Data for films that contain rubidium: calculated band gap, electron affinity and ionisation energy

The table below lists the band gap, electron affinity and ionisation energy of 7 films that contain rubidium. All values were calculated with PBE in VASP 6.6.1. All structures were first relaxed with PBEsol. Only then were the listed properties calculated, with a different method.

```json
[
  {"crystal": "RbNaLi2O2(100)", "crystal structure": "Pmn2_1", "film": "5.2 Å", "band gap (eV)": 1.4, "electron affinity (eV)": 1.340, "ionisation energy (eV)": 2.695},
  {"crystal": "RbAuTe(001)", "crystal structure": "Pmma", "film": "21.6 Å", "band gap (eV)": 0.9, "electron affinity (eV)": 2.547, "ionisation energy (eV)": 3.461},
  {"crystal": "Rb2Se3(110)", "crystal structure": "Cmc2_1", "film": "18.7 Å", "band gap (eV)": 0.8, "electron affinity (eV)": 3.074, "ionisation energy (eV)": 3.923},
  {"crystal": "RbBSe3(010)", "crystal structure": "P2_1/c", "film": "12.3 Å", "band gap (eV)": 1.7, "electron affinity (eV)": 2.047, "ionisation energy (eV)": 3.769},
  {"crystal": "RbHfAgTe3(010)", "crystal structure": "P2_1/m", "film": "4.2 Å", "band gap (eV)": 1.5, "electron affinity (eV)": 3.724, "ionisation energy (eV)": 5.181},
  {"crystal": "RbGeCl3(100)", "crystal structure": "P2_1/m", "film": "21.9 Å", "band gap (eV)": 3.7, "electron affinity (eV)": 2.054, "ionisation energy (eV)": 5.777},
  {"crystal": "CsRbO2(100)", "crystal structure": "Imm2", "film": "8.4 Å", "band gap (eV)": 0.9, "electron affinity (eV)": 0.988, "ionisation energy (eV)": 1.894}
]
```

Broadly, the electron affinity follows the ionisation energy: a higher ionisation energy mostly goes with a larger electron affinity. Compare RbGeCl3(100) with Rb2Se3(110): the ionisation energy of RbGeCl3(100) is higher (5.777 eV against 3.923 eV), while its electron affinity is smaller (2.054 eV against 3.074 eV). This runs against the tendency. The highest ionisation energy in the table belongs to RbGeCl3(100) (5.777 eV). The lowest ionisation energy belongs to CsRbO2(100) (1.894 eV).